For 12 films that contain nickel, the density of states near the Fermi level, work function and net spin moment per atom were calculated in SIESTA 5.4.2 with vdW-DF2, and the table collects the results. The geometries used here came from an earlier relaxation with PBEsol.

```
crystal	crystal structure	film	DOS within 0.2 eV of the Fermi level (states/eV per atom)	work function (eV)	net moment per atom (μB)
MnNi(110)	CsCl type	8.1 Å	0.560	4.391	2.15
Co4Ni(100)	C2/m	10.6 Å	1.108	4.489	1.46
Fe3Ni2(0001)	R-3m	8.1 Å	1.162	3.623	1.94
Co2Ni(0001)	CdI2 type	6.0 Å	1.351	5.077	1.33
Co2Ni3(0001)	–	10 Å, Co at the surface	1.356	4.960	1.07
MnFe2NiPt2(110)	P4/mmm	7.6 Å	0.857	4.670	1.85
Ni3Cu2(0001)	–	10 Å, Cu at the surface	1.214	5.019	0.32
Fe2CoNi(110)	Pmmm	4.0 Å	1.009	4.726	1.95
Ni3Au2(0001)	–	10 Å, Au at the surface	1.242	5.045	0.34
Co3Ni2Ru(11-20)	P3m1	7.6 Å	1.391	4.276	1.07
NiPd(10-10)	R-3m	4.6 Å	1.530	5.068	0.55
CoNiPd(11-20)	P3m1	6.5 Å	1.118	4.523	0.96
```

- The smallest net spin moment per atom in the table belonged to Ni3Cu2(0001) (0.32 μB), the largest to MnNi(110) (2.15 μB).
- On the whole, the density of states near the Fermi level fell as the net spin moment per atom rose, though not in every case.
- Co3Ni2Ru(11-20) and Ni3Cu2(0001) went against this. Co3Ni2Ru(11-20) had the larger net spin moment per atom, 1.07 μB against 0.32 μB, but its density of states near the Fermi level, 1.391 states/eV per atom, was higher than the 1.214 states/eV per atom of Ni3Cu2(0001).
- Co2Ni(0001) and CoNiPd(11-20) likewise departed from the tendency. With 1.33 μB, Co2Ni(0001) had a larger net spin moment per atom than CoNiPd(11-20), which had 0.96 μB, but the density of states near the Fermi level of Co2Ni(0001) (1.351 states/eV per atom) was higher than that of CoNiPd(11-20) (1.118 states/eV per atom).
- The mean net spin moment per atom was 1.91 μB for the 3 crystals that contain iron, against 1.03 μB for the rest.